The entropy at 298 K, mean nearest-neighbour distance, linear thermal expansion coefficient at 300 K and heat capacity at 300 K of 12 elemental crystals are listed in the table below. All values were calculated at the PBEsol level with VASP 6.6.1.

| crystal | structure | entropy at 298 K (J/(K·mol of atoms)) | mean nearest-neighbour distance (Å) | linear thermal expansion at 300 K (×10⁻⁶/K) | isobaric heat capacity at 300 K (J/(K·mol of atoms)) |
|---|---|---|---|---|---|
| La | fcc | 59.22 | 3.614 | 2.9 | 26.0 |
| Pd | hcp | 37.45 | 2.718 | 10.7 | 25.8 |
| Ca | P6_3/mmc | 42.51 | 3.848 | 19.7 | 25.7 |
| Te | P3_121 | 48.76 | 2.911 | 14.4 | 24.9 |
| Ir | fcc | 35.22 | 2.710 | 6.1 | 24.9 |
| Ga | Cmce | 40.72 | 2.477 | 19.0 | 24.8 |
| Rh | P6_3/mmc | 31.41 | 2.673 | 7.7 | 24.8 |
| Se | P3_121 | 40.67 | 2.443 | 25.4 | 24.6 |
| Cu | P6_3/mmc | 31.57 | 2.522 | 14.1 | 24.3 |
| Cu | R-3m | 31.42 | 2.518 | 14.1 | 24.3 |
| Ge | P4_32_12 | 34.86 | 2.482 | 6.5 | 23.5 |
| Ge | Cmcm | 33.66 | 2.454 | 5.1 | 23.2 |

A higher heat capacity at 300 K is generally accompanied by a higher entropy at 298 K, although the trend is not strict. This tendency does not hold for Rh and Ge (P4_32_12). Although Rh has the higher heat capacity at 300 K of the two (24.8 J/(K·mol of atoms) against 23.5 J/(K·mol of atoms)), its entropy at 298 K, 31.41 J/(K·mol of atoms), is lower than that of Ge (P4_32_12), 34.86 J/(K·mol of atoms). For Te and Rh, the heat capacity at 300 K is practically identical, at 24.9 J/(K·mol of atoms) and 24.8 J/(K·mol of atoms), whereas the entropy at 298 K differs markedly, at 48.76 J/(K·mol of atoms) and 31.41 J/(K·mol of atoms). Of all entries, La shows the highest entropy at 298 K (59.22 J/(K·mol of atoms)) and Rh the lowest (31.41 J/(K·mol of atoms)).